Maximum shift of a host atom and density of states near the Fermi level of hydrogen interstitials

The table holds the maximum shift of a host atom and density of states near the Fermi level of 14 hydrogen interstitials. All values are my own calculations with PBE, run in VASP.

| crystal | crystal structure | defect | max. shift of a host atom (Å) | DOS within 0.4 eV of the Fermi level (states/eV per atom) |
|---|---|---|---|---|
| ScP | rock salt | H interstitial, cell of 33 atoms | 0.1 | 0.15 |
| WSi2 | I4/mmm | H interstitial, cell of 28 atoms | 0.2 | 0.15 |
| Pd2Si | P-62m | H interstitial, cell of 28 atoms | 0.2 | 0.17 |
| PdRuSi4 | R-3m | H interstitial, cell of 25 atoms | 0.6 | 0.29 |
| TaC | rock salt | H interstitial, cell of 33 atoms | 0.1 | 0.29 |
| MoN | P6_3mc | H interstitial, cell of 33 atoms | 0.1 | 0.40 |
| TiNb2CN2 | P-3m1 | H interstitial, cell of 25 atoms | 0.2 | 0.40 |
| TaNbN | P31m | H interstitial, cell of 28 atoms | 0.0 | 0.42 |
| CaN2 | I4/mmm | H interstitial, cell of 25 atoms | 0.2 | 0.46 |
| IrO2 | P4_2/mnm | H interstitial, cell of 25 atoms | 0.3 | 0.46 |
| KYPt2P2 | Pmm2 | H interstitial, cell of 25 atoms | 0.2 | 0.46 |
| SrN2 | I4/mmm | H interstitial, cell of 25 atoms | 0.2 | 0.52 |
| SrPt2 | cubic Laves | H interstitial, cell of 25 atoms | 0.1 | 0.55 |
| Ti6GaBSb | P-6 | H interstitial, cell of 28 atoms | 0.1 | 0.71 |

As far as I can tell, the density of states near the Fermi level and the maximum shift of a host atom vary independently in this table. Averaged over the 3 crystals that contain silicon, the density of states near the Fermi level is 0.20 states/eV per atom. For the rest it is 0.44 states/eV per atom.